### Band gap, mean nearest-neighbour distance and density for a set of crystals that contain arsenic

Table contents: band gap, mean nearest-neighbour distance and density of 10 crystals that contain arsenic, from PBEsol calculations performed with VASP 6.6.1.

| crystal | band gap (eV) | mean nearest-neighbour distance (Å) | density (g/cm³) |
|---|---|---|---|
| Mg2Tl3As3 (P4mm) | 0.00 | 2.90 | 7.98 |
| In6Sb3AsP2 (Pmm2) | 0.00 | 2.68 | 5.44 |
| AlGa3As2N2 (P-4m2) | 0.00 | 2.14 | 5.41 |
| AlIn2As2N (P3m1) | 0.00 | 2.32 | 5.32 |
| AlInSbAs (Pm) | 0.00 | 2.58 | 4.92 |
| In8AsP7 (Fmm2) | 0.44 | 2.55 | 4.88 |
| ZnGeAsP (P-4) | 0.78 | 2.38 | 4.82 |
| AlIn3AsP3 (Cm) | 0.88 | 2.45 | 4.54 |
| AlGa2InAsP3 (Imm2) | 0.81 | 2.40 | 4.22 |
| Al8AsP7 (P3m1) | 1.70 | 2.37 | 2.54 |

Crystals with a higher density tend to have a smaller band gap. AlIn3AsP3 deviates from this trend: its density (4.54 g/cm³) exceeds that of AlGa2InAsP3 (4.22 g/cm³), yet its band gap (0.88 eV) is larger than that of AlGa2InAsP3 (0.81 eV).